**Comparing volume per atom, maximum zone-centre phonon frequency without LO shift and formation energy in crystals of three elements**

Here we have 10 crystals of three elements, and for each one the table lists the volume per atom, maximum zone-centre phonon frequency without LO shift and formation energy, all calculated with PET-MAD-S 1.6 in UPET.

```
crystal           volume per atom (Å³)  max. phonon at Γ, no LO shift (cm⁻¹)  formation energy (eV/atom)
Pb2SbCl (P3m1)                  36.971                                 140.0                     −0.4859
HgPb2Se3 (P-3m1)                27.549                                 143.7                     −0.4865
La4SbP3 (Pm-3m)                 29.333                                 184.2                     −1.6709
SrMgSe2 (R-3m)                  25.324                                 266.8                     −1.8905
MgCu2Se2 (P-4m2)                19.551                                 288.2                     −0.5892
NaMgP (P6_3mc)                  24.943                                 365.9                     −0.6118
TaIrSi2 (Pmn2_1)                14.284                                 381.3                     −0.4068
ZrTiSi2 (P2_1/m)                16.328                                 421.9                     −0.8657
MgBeSe2 (R-3m)                  17.706                                 425.5                     −0.8507
HfTaC2 (P4/mmm)                 11.697                                 609.4                     −0.9327
```

There's a trend here: go to a larger volume per atom and the maximum zone-centre phonon frequency without LO shift tends to be lower. Take MgBeSe2 and TaIrSi2, though. The volume per atom of MgBeSe2 is larger, 17.706 Å³ to 14.284 Å³, but its maximum zone-centre phonon frequency without LO shift, at 425.5 cm⁻¹, is higher than the 381.3 cm⁻¹ of TaIrSi2.